## Films that contain tantalum: band gap and ionisation energy

Below are the band gap and ionisation energy of 9 films that contain tantalum. The calculations used PBE0@PBE as implemented in GPAW. Before the calculations, each structure was relaxed using PBE.

| crystal | crystal structure | film | band gap (eV) | ionisation energy (eV) |
|---|---|---|---|---|
| YTaO4(010) | P2/c | 16.6 Å | 6.73 | 9.18 |
| TaAlO4(010) | Pbcn | 5.7 Å | 6.96 | 9.14 |
| LiTaO3(11-20) | R3c | 7.8 Å | 5.57 | 8.58 |
| Na2TaNbO6(11-20) | R-3 | 11.1 Å | 5.37 | 7.98 |
| TaNbO5(010) | Cm | 5.8 Å | 5.16 | 7.83 |
| TaNO(001) | P2_1/c | 5.2 Å | 3.75 | 7.49 |
| Ta2O5(010) | Cmmm | 19.7 Å | 3.46 | 7.24 |
| Ta3N5(001) | Cmcm | 5.2 Å | 2.52 | 6.22 |
| TaGaC2(11-20) | R3m | 5.2 Å | 1.43 | 4.64 |

The band gap and the ionisation energy tend to rise together: a larger band gap usually comes with a higher ionisation energy. TaAlO4(010) and YTaO4(010) go against this tendency. TaAlO4(010) has the larger band gap (6.96 eV against 6.73 eV), yet its ionisation energy is lower: 9.14 eV against 9.18 eV. YTaO4(010) has the highest ionisation energy in the table, 9.18 eV, and TaGaC2(11-20) has the lowest ionisation energy, 4.64 eV.